Calculated distance to the site's neighbours, gap between filled and empty levels and change in volume per atom for point defects in crystals that contain sulfur

Below are the distance to the site's neighbours, gap between filled and empty levels and change in volume per atom of 14 point defects in crystals that contain sulfur. All values were calculated with r2SCAN using the unnamed code.

| crystal | crystal structure | defect | mean distance to neighbours (Å) | gap between filled and empty levels (eV) | change in volume (%) |
|---|---|---|---|---|---|
| CuInS2 | I-42d | 25% Cd | 2.547 | 0.000 | 6.63 |
| Mg2InAgS4 | I-42m | 12.5% Bi | 2.814 | 0.207 | 5.64 |
| ZnS | R3m | Te-doped, cell of 30 atoms | 2.570 | 2.338 | 2.71 |
| CsCSN | Pnma | Al-doped, cell of 32 atoms | 1.791 | 1.313 | 2.63 |
| ZnAg2SiS4 | Pc | Cd-doped, cell of 32 atoms | 2.519 | 2.135 | 1.71 |
| Cd8Se3S5 | P3m1 | Cl-doped, cell of 48 atoms | 2.798 | 0.000 | 1.26 |
| Ge4Te3S | Cm | Sb-doped, cell of 32 atoms | 2.757 | 0.000 | 1.01 |
| ZrSiS | P4/nmm | 25% Ga | 2.691 | 0.000 | 0.93 |
| MgZn2Cd2S5 | R3m | Se-doped, cell of 40 atoms | 2.495 | 2.067 | 0.73 |
| ZnCd3SeS3 | Ima2 | Au-doped, cell of 32 atoms | 2.510 | 0.000 | 0.73 |
| CsCrS2 | R-3m | P-doped, cell of 28 atoms | 2.402 | 0.715 | 0.38 |
| CdS | wurtzite | Hg-doped, cell of 36 atoms | 2.568 | 1.508 | 0.16 |
| RuS2 | Pnnm | Mn-doped, cell of 24 atoms | 2.309 | 0.624 | -0.77 |
| HgS | zinc blende | Pd-doped, cell of 32 atoms | 2.391 | 0.000 | -1.42 |

No clear relation between distance to the site's neighbours and gap between filled and empty levels can be seen in this table.